For 13 films with (100) faces, the work function and density of states near the Fermi level were calculated with PW91, using SIESTA 5.4.2, and are collected in the table. All structures had previously been relaxed using PBEsol.

| crystal | crystal structure | film | work function (eV) | DOS within 0.2 eV of the Fermi level (states/eV per atom) |
|---|---|---|---|---|
| CaGa(100) | Cmcm | 3.9 Å | 1.44 | 0.45 |
| Sc3CoC4(100) | Immm | 6.8 Å | 2.93 | 0.74 |
| SrSnP(100) | P4/nmm | 4.3 Å | 3.12 | 0.35 |
| Ta2NbC3(100) | C2/m | 20.0 Å | 3.44 | 0.27 |
| V2Ga5(100) | P4/mbm | 8.9 Å | 4.08 | 0.82 |
| InNi2Bi(100) | Pmn2_1 | 6.0 Å | 4.21 | 0.70 |
| Al3Cu4(100) | C2/m | 4.2 Å | 4.26 | 0.39 |
| HfCo2Si2(100) | I4/mmm | 7.4 Å | 4.34 | 0.97 |
| Nb2AsP(100) | Imm2 | 5.0 Å | 4.35 | 0.79 |
| NiCu2Sn(100) | Pmmn | 4.3 Å | 4.41 | 0.67 |
| WP2(100) | C2/m | 11.1 Å | 4.56 | 0.42 |
| CoPtSi2(100) | Pmn2_1 | 5.1 Å | 4.67 | 0.51 |
| WSO(100) | Cmmm | 13.8 Å | 4.76 | 0.62 |

The density of states near the Fermi level and the work function do not appear to be related in any clear way here. Averaged over the 3 crystals that contain cobalt, the density of states near the Fermi level is 0.74 states/eV per atom. The remaining crystals average 0.55 states/eV per atom. Of the listed crystals, HfCo2Si2(100) has the highest density of states near the Fermi level, at 0.97 states/eV per atom, and Ta2NbC3(100) the lowest, at 0.27 states/eV per atom.